The table below lists the electron affinity, minimum direct gap and ionisation energy of 9 films that contain carbon, all calculated with HSE06@PBE in GPAW. The calculations were done on structures relaxed beforehand with a separate method, r2SCAN.

| crystal | crystal structure | film | electron affinity (eV) | minimum direct gap (eV) | ionisation energy (eV) |
|---|---|---|---|---|---|
| Si2GeC5(010) | Cm | 6.0 Å | 4.458 | 1.28 | 5.61 |
| LiBC(11-20) | P6_3/mmc | 8.2 Å | 3.003 | 1.87 | 4.77 |
| CaC2(110) | I4/mmm | 13.5 Å | 3.056 | 2.98 | 5.81 |
| MgCd2C3N6(010) | C2/m | 5.2 Å | 2.412 | 3.42 | 5.83 |
| MgC2(001) | I4/mmm | 8.4 Å | 3.806 | 4.06 | 7.69 |
| SiC(10-10) | wurtzite | 5.3 Å, H-capped | 1.208 | 4.61 | 5.68 |
| CsCSN(100) | Pnma | 7.9 Å | 1.132 | 5.10 | 6.17 |
| KSrCO3F(11-20) | P-6m2 | 13.1 Å | 1.523 | 5.34 | 6.86 |
| CO2(100) | P4_12_12 | 4.0 Å | 2.464 | 6.92 | 9.39 |

The minimum direct gap and the electron affinity tend to move in opposite directions: where the minimum direct gap is larger, the electron affinity is usually smaller. A case that runs against it is CO2(100), whose minimum direct gap of 6.92 eV exceeds the 4.61 eV of SiC(10-10), while its electron affinity of 2.464 eV is larger than the value for SiC(10-10), 1.208 eV.